We calculated the minimum direct gap, ionisation energy and mean nearest-neighbour distance of 6 films that contain cadmium with r2SCAN+D3(BJ)-ATM, using the unnamed plane-wave code, and list them in the following table.

```
crystal           crystal structure    film  minimum direct gap (eV)  ionisation energy (eV)  mean nearest-neighbour distance (Å)
Mg2ZnCd2S5(100)                Imm2   8.0 Å                      2.7                     6.3                                 2.39
Mg3Cd2O5(010)                  Immm   6.7 Å                      2.3                     5.2                                 2.15
CdGeAs2(110)                  I-42d  16.8 Å                      0.9                     5.2                                 2.47
In4CdSb4S(11-20)                R3m   6.8 Å                      0.9                     4.9                                 2.72
BaCd2As2(10-11)               P-3m1  13.9 Å                      0.7                     4.5                                 2.80
CsCd4P3(11-20)                 R-3m  10.9 Å                      0.4                     4.1                                 2.70
```

Crystals with a larger mean nearest-neighbour distance tend to have a lower ionisation energy. The trend does not hold for Mg2ZnCd2S5(100) and Mg3Cd2O5(010), among others: Mg2ZnCd2S5(100) has the larger mean nearest-neighbour distance of the two (2.39 Å against 2.15 Å) but a higher ionisation energy (6.3 eV against 5.2 eV). Values of mean nearest-neighbour distance range from 2.15 Å for Mg3Cd2O5(010) to 2.80 Å for BaCd2As2(10-11).